For 11 crystals that contain selenium, the table gives the minimum optical phonon frequency and mean nearest-neighbour distance as calculated with PBEsol in the unnamed plane-wave code.

<table>
<tr><th>crystal</th><th>structure</th><th>min. optical phonon at Γ (cm⁻¹)</th><th>mean nearest-neighbour distance (Å)</th></tr>
<tr><td>MgCd5Te4Se2</td><td>P3m1</td><td>18</td><td>2.725</td></tr>
<tr><td>Ge3Se2S</td><td>Immm</td><td>-101</td><td>2.717</td></tr>
<tr><td>Ge3SeS2</td><td>Immm</td><td>-97</td><td>2.677</td></tr>
<tr><td>BaAgSeF</td><td>P4/nmm</td><td>55</td><td>2.675</td></tr>
<tr><td>Hg6Te3SeS2</td><td>P31m</td><td>16</td><td>2.631</td></tr>
<tr><td>GeSnSe4</td><td>P-42_1m</td><td>-75</td><td>2.558</td></tr>
<tr><td>Cd2SeS</td><td>Pmn2_1</td><td>34</td><td>2.548</td></tr>
<tr><td>Ta2SeS</td><td>P-6m2</td><td>104</td><td>2.515</td></tr>
<tr><td>PtSn3SeS7</td><td>R3m</td><td>63</td><td>2.473</td></tr>
<tr><td>Zn6Se5S</td><td>P3m1</td><td>33</td><td>2.407</td></tr>
<tr><td>HfSe4C</td><td>C2/m</td><td>-114</td><td>2.077</td></tr>
</table>

In this table, the minimum optical phonon frequency and the mean nearest-neighbour distance show no clear relation. The minimum optical phonon frequency is highest for Ta2SeS and lowest for HfSe4C: 104 cm⁻¹ against -114 cm⁻¹. Splitting the table, we find a mean minimum optical phonon frequency of -91 cm⁻¹ among the 3 crystals that contain germanium and 26 cm⁻¹ among the remaining ones. When the table shows a frequency below zero, it reports an imaginary mode. That mode signals that the structure is not stable as it stands.